### A table of crystals that contain tellurium: effective electron mass and band gap

Using LAK in VASP, we calculated the effective electron mass and band gap of 6 crystals that contain tellurium, and the results are collected in the table below. Before any of these values were calculated, the structures were relaxed using r2SCAN+D3(BJ). The mean atomic mass needs no calculation of this kind, as it follows from the formula alone.

```
crystal	structure	electron mass (mₑ)	mean atomic mass (u)	band gap (eV)
BiSbTe2Se	R3m	0.1	132.98	0.5
Sb2Te2Se	P-1	0.1	115.54	0.3
InSbTe2Se	R3m	0.2	114.15	0.5
ScSbTe2Se	R3m	0.4	100.18	1.2
Mo2TeSe2S	P2_1/m	0.7	84.92	1.0
Al4TeSeS2	P3m1	0.7	47.33	1.0
```

- For band gap, ScSbTe2Se sits at the upper end of the table with 1.2 eV and Sb2Te2Se at the lower end with 0.3 eV.
- A larger effective electron mass tends to go with a larger band gap in this table.
- The comparison of Mo2TeSe2S with ScSbTe2Se goes against the trend. With 0.7 mₑ to 0.4 mₑ, Mo2TeSe2S has the larger effective electron mass, but with 1.0 eV to 1.2 eV, its band gap is the smaller of the two.